We look at 7 crystals of space group I-42m that contain selenium. The table gives their elastic constant C11, mean nearest-neighbour distance and elastic constant C12. The values were calculated in UPET with PET-OMat-S.

| crystal | C11 (GPa) | mean nearest-neighbour distance (Å) | C12 (GPa) |
|---|---|---|---|
| Zn2AlCuSe4 | 84 | 2.4428 | 47 |
| TaCu3Se4 | 80 | 2.4352 | 57 |
| NbCu3Se4 | 78 | 2.4316 | 58 |
| Mg2GaAgSe4 | 60 | 2.5142 | 40 |
| MgAg2SiSe4 | 60 | 2.4429 | 42 |
| Ga2FeSe4 | 55 | 2.4428 | 32 |
| Ca2GaCuSe4 | 47 | 2.5689 | 36 |

Of all the crystals, Ca2GaCuSe4 has the largest mean nearest-neighbour distance. It is 2.5689 Å. At the other end stands NbCu3Se4, with 2.4316 Å. There is a trend. A higher elastic constant C12 tends to go with a smaller mean nearest-neighbour distance. Not every pair follows the trend. Take Mg2GaAgSe4 and Ga2FeSe4, with an elastic constant C12 of 40 GPa and 32 GPa. The mean nearest-neighbour distance values are 2.5142 Å and 2.4428 Å. So the mean nearest-neighbour distance of Mg2GaAgSe4 is larger, against the trend.